This table holds calculated values of the work function and density of states near the Fermi level for 18 films that contain molybdenum, obtained with PBE in CP2K 2026.2. The crystal structures come from an earlier relaxation with PBEsol.

```
crystal         crystal structure    film  work function (eV)  DOS within 0.2 eV of the Fermi level (states/eV per atom)
MoB4(110)                    Immm  15.2 Å                 5.0                                                       0.19
ZrHfMo2C4(010)               C2/m   4.7 Å                 3.9                                                       0.38
NbMoB4(11-20)              P6/mmm   7.7 Å                 5.1                                                       0.42
WMoN2(11-20)                 P3m1   7.3 Å                 4.2                                                       0.46
HfMoN2(11-20)               P-6m2   7.3 Å                 4.1                                                       0.54
WMoN(100)                   I-4m2   6.3 Å                 4.0                                                       0.61
MoSiGe(100)                  I4mm   8.1 Å                 4.8                                                       0.63
Ir3Mo(111)             Cu3Au type   6.7 Å                 5.4                                                       0.67
AlRu2Mo(110)              Heusler   6.4 Å                 4.7                                                       0.68
TaNbW2Mo2(010)               Amm2   9.0 Å                 4.7                                                       0.71
W4Mo(0001)                   R-3m   9.1 Å                 4.1                                                       0.71
Nb2WMo3(010)                 Cmm2   9.0 Å                 4.5                                                       0.79
Nb2WMo2(110)                 C2/m   8.5 Å                 4.2                                                       0.82
W2Mo3(100)                   C2/m   7.0 Å                 4.1                                                       0.86
VWMoSi6(100)                 Fmm2   6.7 Å                 4.3                                                       0.86
Ru3Mo(0001)              P6_3/mmc   8.6 Å                 4.6                                                       1.00
Ti2AlMo(110)              Heusler   8.9 Å                 4.5                                                       1.01
Ta2Co9Mo(0001)               R-3m  12.3 Å                 4.7                                                       1.29
```

We find no clear connection between the density of states near the Fermi level and the work function of these crystals.